For 9 crystals that contain niobium, the table gives the formation energy and minimum direct gap as obtained from PBE calculations carried out with GPAW.

| crystal | structure | formation energy (eV/atom) | minimum direct gap (eV) |
|---|---|---|---|
| NaNbO3 | R3m | -2.518 | 3.561 |
| Ba2LaNbO6 | C2/m | -3.007 | 3.216 |
| MgNb2O6 | Cmmm | -2.690 | 2.296 |
| YNbO4 | P-4m2 | -2.949 | 2.099 |
| LuNbO4 | P-4m2 | -2.913 | 2.014 |
| Cs2TaNbO6 | Fm-3m | -2.297 | 1.595 |
| Nb2Pb2O7 | Fd-3m | -2.131 | 1.113 |
| NbAlSn2O6 | P4/mmm | -2.035 | 0.605 |
| YNbS2O2 | P-4m2 | -1.627 | 0.238 |

The formation energy ranges from -3.007 eV/atom for Ba2LaNbO6 to -1.627 eV/atom for YNbS2O2. If the crystals are compared in pairs, the one with the higher formation energy mostly has the smaller minimum direct gap. NaNbO3 and YNbO4 go against this trend. NaNbO3 has the higher formation energy of the two (-2.518 eV/atom against -2.949 eV/atom), yet its minimum direct gap, 3.561 eV, is larger than that of YNbO4, 2.099 eV.